# Table of mean nearest-neighbour distance, density of states near the Fermi level, net spin moment per atom and surface energy: films that contain palladium

The table below lists the mean nearest-neighbour distance, density of states near the Fermi level, net spin moment per atom and surface energy of 9 films that contain palladium, all calculated with PBEsol in VASP.

\begin{tabular}{lrrrrrr}
\hline
crystal & crystal structure & film & mean nearest-neighbour distance (Å) & DOS within 0.2 eV of the Fermi level (states/eV per atom) & net moment per atom (μB) & surface energy (J/m²) \\
\hline
MnPdGe(10-10) & P-62m & 4.1 Å & 2.55 & 0.568 & 1.33 & 1.55 \\
CoNiPd(11-20) & P3m1 & 3.9 Å & 2.37 & 1.428 & 1.02 & 2.24 \\
Co2Pd(110) & I4/mmm & 7.4 Å & 2.39 & 1.085 & 1.31 & 2.31 \\
Ni3Pd2(100) & C2/m & 11.0 Å & 2.49 & 1.622 & 0.56 & 2.24 \\
FeNiPd(010) & Imm2 & 5.3 Å & 2.48 & 1.229 & 1.38 & 2.44 \\
Co6Pd(100) & C2/m & 3.9 Å & 2.33 & 1.382 & 1.61 & 2.97 \\
Ni2Pd(010) & Immm & 5.3 Å & 2.47 & 1.612 & 0.61 & 2.29 \\
Fe3Pd(111) & Cu3Au type & 8.5 Å & 2.54 & 1.161 & 2.13 & 2.17 \\
Ni3Pd(100) & Pmmn & 6.2 Å & 2.48 & 1.988 & 0.61 & 1.98 \\
\hline
\end{tabular}

At the upper end of the density of states near the Fermi level range is Ni3Pd(100), with 1.988 states/eV per atom. At the lower end is MnPdGe(10-10), with 0.568 states/eV per atom. The density of states near the Fermi level mostly runs against the net spin moment per atom: when the net spin moment per atom is larger, the density of states near the Fermi level is usually lower. An example that goes the other way: the net spin moment per atom of Co6Pd(100) (1.61 μB) is larger than that of Co2Pd(110) (1.31 μB), and still Co6Pd(100) has a higher density of states near the Fermi level, 1.382 states/eV per atom compared with 1.085 states/eV per atom. Averaged over the 5 crystals that contain nickel, the density of states near the Fermi level is 1.576 states/eV per atom. For the remaining crystals it is 1.049 states/eV per atom.